**Calculated elastic constant C33 and transverse speed of sound of crystals that contain bismuth**

This table holds 9 crystals that contain bismuth. Its columns give the elastic constant C33 and transverse speed of sound. All values came from LDA calculations in SIESTA 5.4.2.

| crystal | structure | C33 (GPa) | transverse speed of sound (km/s) |
|---|---|---|---|
| In2BiSb | P-4m2 | 58.9 | 1.7 |
| NaLi5Bi2 | P3m1 | 60.9 | 2.1 |
| BaMg2Bi2 | P-3m1 | 65.7 | 2.0 |
| In2BiAs | P-4m2 | 66.0 | 1.7 |
| SrMg2Bi2 | P-3m1 | 66.2 | 2.1 |
| In2BiP | P-4m2 | 72.2 | 1.8 |
| LiBiO3 | R3c | 155.6 | 2.9 |
| LiBiO3 | R-3c | 157.0 | 2.9 |
| In3BiO6 | R3 | 170.7 | 2.6 |

Of all the crystals, In3BiO6 reached the highest elastic constant C33: 170.7 GPa. In2BiSb had the lowest elastic constant C33: 58.9 GPa. Elastic constant C33 and transverse speed of sound tended to rise together. A higher elastic constant C33 usually came with a higher transverse speed of sound. The tendency failed for In2BiP and NaLi5Bi2. In2BiP had a higher elastic constant C33 (72.2 GPa against 60.9 GPa). But its transverse speed of sound of 1.8 km/s was lower than the 2.1 km/s of NaLi5Bi2. The mean elastic constant C33 was 161.1 GPa for the 3 crystals that contain oxygen. It was 65.0 GPa for all other crystals.